Crystals of space group Amm2 that contain germanium: mean nearest-neighbour distance, shear modulus and minimum optical phonon frequency

SevenNet calculations with SevenNet-0 gave the mean nearest-neighbour distance, shear modulus and minimum optical phonon frequency of the 12 crystals of space group Amm2 that contain germanium tabulated below.

```
crystal      mean nearest-neighbour distance (Å)  shear modulus (GPa)  min. optical phonon at Γ (cm⁻¹)
Ge4Sn3Pb                                    2.69                   10                               29
Li8TiGeO8                                   1.88                   41                              104
Li8GePbO8                                   1.92                   35                               81
Mo2Si3Ge                                    2.61                   53                               90
Ge15C                                       2.37                   17                               46
WMoSi3Ge                                    2.62                   55                               73
Nb3CoPd2Ge3                                 2.52                   33                               58
Hf3CoPd2Ge3                                 2.57                   37                               53
Sc2SiGe                                     2.64                   29                               70
Ta2Si3Ge                                    2.71                   33                               79
Si3Ge4Pb                                    2.48                    9                               16
La2SiGe                                     2.89                   21                               62
```

The highest minimum optical phonon frequency belongs to Li8TiGeO8 (104 cm⁻¹), the lowest minimum optical phonon frequency to Si3Ge4Pb (16 cm⁻¹). The shear modulus mostly follows the minimum optical phonon frequency, being higher in crystals whose minimum optical phonon frequency is higher. Against this, Sc2SiGe has a higher minimum optical phonon frequency than Hf3CoPd2Ge3 (70 cm⁻¹ against 53 cm⁻¹) but a lower shear modulus (29 GPa against 37 GPa). The same reversal holds for Li8TiGeO8 relative to WMoSi3Ge: a higher minimum optical phonon frequency (104 cm⁻¹ against 73 cm⁻¹) together with a lower shear modulus (41 GPa against 55 GPa).